The table below lists the density, elastic constant C12, elastic constant C44 and elastic constant C11 of 14 crystals of space group P4/mmm that contain nickel, calculated with PET-OMat-S in UPET.

```
crystal,density (g/cm³),C12 (GPa),C44 (GPa),C11 (GPa)
Fe5Ni3Pt2,11.48,47.9,124,354
Co2NiIr,12.89,35.3,157,343
NiPt2Re,18.37,266.5,92,334
Mn2CoNi,7.84,147.6,102,226
NiAg2Au4Pt,15.58,60.3,59,216
NiPd2Sn,10.54,124.8,67,206
Mn4FeNi5,7.82,92.7,103,202
Mn4Ga5Ni,7.88,30.4,81,201
Al4Ni3Ag,6.20,113.6,76,187
NiCu2Ag,9.40,119.4,77,177
MnAl2Ni3,6.52,145.4,109,171
CoNiGe4,7.41,109.3,32,168
Mn2ZnNi,7.44,125.8,100,160
Zn2NiPd,9.28,154.8,84,130
```

- The elastic constant C11 and the density broadly rise together. Crystals with a higher elastic constant C11 mostly also have a higher density.
- An exception is Al4Ni3Ag: its elastic constant C11 (187 GPa) is higher than that of Zn2NiPd (130 GPa), yet its density (6.20 g/cm³) is lower than that of Zn2NiPd (9.28 g/cm³).
- The density ranges from 6.20 g/cm³ for Al4Ni3Ag to 18.37 g/cm³ for NiPt2Re.
- A mean density of 15.14 g/cm³ is found for the 3 crystals that contain platinum, compared with 8.47 g/cm³ for the remainder.